This table gathers calculated values of formation energy, density and volume per atom for 13 crystals that contain cobalt. The calculations used PBEsol and were run in VASP 6.6.1.

| crystal | structure | formation energy (eV/atom) | density (g/cm³) | volume per atom (Å³) |
|---|---|---|---|---|
| FeCo | Fd-3m | 0.08 | 9.016 | 10.57 |
| ScVMnCo | P4mm | −0.18 | 6.714 | 12.97 |
| Co3Pd2 | R-3m | 0.10 | 10.523 | 12.30 |
| ZrCo2Si6 | Immm | −0.52 | 4.961 | 14.04 |
| CoNiPd2Si4 | P4mm | −0.53 | 7.293 | 12.60 |
| CoNiRuSi6 | Imm2 | −0.48 | 5.345 | 13.37 |
| Fe4CoNi5Ru2 | I4mm | 0.04 | 9.602 | 11.21 |
| TiCoRhRu | Pmmm | −0.36 | 10.046 | 12.84 |
| Li3In2CoO6 | C2/m | −1.69 | 5.622 | 9.98 |
| Co3Ir5Mo8 | Fmm2 | −0.21 | 14.289 | 13.84 |
| Al5CoRh4 | P4/m | −0.99 | 7.869 | 12.78 |
| Co6NiRuSi16 | Fm-3m | −0.54 | 5.194 | 12.82 |
| AlCoRu | I4mm | −0.26 | 8.376 | 12.36 |

We find no clear connection between the density and the volume per atom in this set. We obtain the density as mean atomic mass over volume per atom, in u/Å³, and convert to g/cm³ with a factor of 1.6605.